# Change in volume per atom, distance to the site's neighbours and density of states near the Fermi level of point defects in crystals that contain nickel

For each of 10 point defects in crystals that contain nickel, the change in volume per atom, distance to the site's neighbours and density of states near the Fermi level were calculated using r2SCAN as implemented in the unnamed plane-wave code, and the results are collected in the following table.

```
crystal   crystal structure                                             defect  change in volume (%)  mean distance to neighbours (Å)  DOS within 0.4 eV of the Fermi level (states/eV per atom)
NiCuPdSn               Pmmm                                           12.5% Ag                 0.666                             2.75                                                       0.43
TiNi                 P2_1/m  8.33% Ag, −1.5% biaxial strain in the (010) plane                 1.670                             2.69                                                       0.78
Co3NiSi8               Cmmm                                           6.25% Ge                 0.976                             2.34                                                       0.25
NiPdSiGe             Pmn2_1                         As-doped, cell of 32 atoms                 0.972                             2.59                                                       0.31
Ni8Si7Ge                 Cm                                           12.5% Ag                 5.034                             2.60                                                       0.31
ThNi2           cubic Laves                         Au-doped, cell of 24 atoms                 2.332                             2.65                                                       1.02
FeNi                 P4/mmm                         Pd-doped, cell of 32 atoms                 1.503                             2.57                                                       0.62
ZrNi3              P6_3/mmc                                           16.7% Hf                -0.320                             2.65                                                       0.33
CoNi3Si8               Cmmm                                           12.5% Ge                 2.215                             2.56                                                       0.18
CoNiSi4              P4/mmm                         Fe-doped, cell of 24 atoms                -0.118                             2.29                                                       0.25
```

On the whole, the distance to the site's neighbours tends to be larger where the density of states near the Fermi level is higher. Au-doped ThNi2 and NiCuPdSn with 12.5% Ag depart from this trend: Au-doped ThNi2 has the higher density of states near the Fermi level (1.02 states/eV per atom against 0.43 states/eV per atom), yet its distance to the site's neighbours is smaller (2.65 Å against 2.75 Å). The mean density of states near the Fermi level is 0.26 states/eV per atom for the 5 crystals that contain silicon and 0.64 states/eV per atom for those that do not. Across the table, the density of states near the Fermi level is highest for Au-doped ThNi2 (1.02 states/eV per atom) and lowest for CoNi3Si8 with 12.5% Ge (0.18 states/eV per atom).